The table lists Fermi velocities for 10 crystals that contain zinc, calculated with rSCAN in VASP 6.6.1. All structures had been relaxed with PBE before these calculations. Mean atomic masses are taken from the formulas, not from the calculations.

```
crystal             mean atomic mass (u)  mean Fermi velocity (×10⁵ m/s)
ZnSnS2 (P4/mmm)                     62.1                           8.425
ZnSnTe2 (P4/mmm)                   109.8                           7.491
MnZn3 (Cu3Au type)                  62.8                           6.714
ZnSnSe2 (P4/mmm)                    85.5                           5.953
ZnNiRuSn (P4mm)                     86.0                           5.419
ZnCoNiSn (P4mm)                     75.4                           5.322
Zn2TeSe (P-6m2)                     84.3                           4.844
MnZnNiSn (P4mm)                     74.4                           4.638
ZnGeAsP (R3m)                       61.0                           4.222
ZnFeNiSn (P4mm)                     74.7                           3.572
```

Across the table, the Fermi velocity ranges from 3.572 ×10⁵ m/s for ZnFeNiSn to 8.425 ×10⁵ m/s for ZnSnS2. A relation between Fermi velocity and mean atomic mass cannot be made out from these values. Mean Fermi velocity: 4.738 ×10⁵ m/s for the 4 crystals that contain nickel, 6.275 ×10⁵ m/s for the rest.